The table lists 8 point defects in crystals that contain molybdenum with their distance to the site's neighbours, change in volume per atom and substitution energy. All values come from rev-vdW-DF2 calculations run in CP2K 2026.2.

| crystal | crystal structure | defect | mean distance to neighbours (Å) | change in volume (%) | substitution energy (eV) |
|---|---|---|---|---|---|
| TaMo3S8 | Pmm2 | Br-doped, cell of 24 atoms | 2.63 | 1.42 | 0.09 |
| TaMoSe4 | P-6m2 | Bi-doped, cell of 24 atoms | 2.83 | 4.33 | 4.29 |
| MoSeS | P6_3mc | I-doped, +1.5% biaxial strain in the (0001) plane, cell of 24 atoms | 2.82 | 2.94 | 2.11 |
| TaMoSe2S2 | P-6m2 | Sb-doped, −3% biaxial strain in the (0001) plane, cell of 24 atoms | 2.80 | 1.81 | 2.61 |
| WMoTe2Se2 | P-6m2 | S-doped, cell of 24 atoms | 2.40 | −1.78 | −1.55 |
| MoS2 | P6_3/mmc | Pd-doped, cell of 54 atoms | 2.48 | 0.74 | 4.81 |
| TaMoS4 | P-6m2 | As-doped, cell of 24 atoms | 2.65 | 0.74 | 2.52 |
| TaWMo2Se8 | Pmm2 | I-doped, cell of 24 atoms | 2.79 | 0.44 | 1.07 |

Bi-doped TaMoSe4 has the largest change in volume per atom here, 4.33 %. S-doped WMoTe2Se2 has the smallest, −1.78 %. Now compare the distance to the site's neighbours with the change in volume per atom. Crystals whose distance to the site's neighbours is larger mostly have a larger change in volume per atom too. This is a tendency, not a strict rule. Not every pair follows this. For I-doped TaWMo2Se8, the distance to the site's neighbours is 2.79 Å, above the 2.63 Å of Br-doped TaMo3S8. But the change in volume per atom of I-doped TaWMo2Se8 is 0.44 %, which is smaller than the 1.42 % of Br-doped TaMo3S8.

The defects here are neutral. Their energies are for atoms exchanged with the pure elements.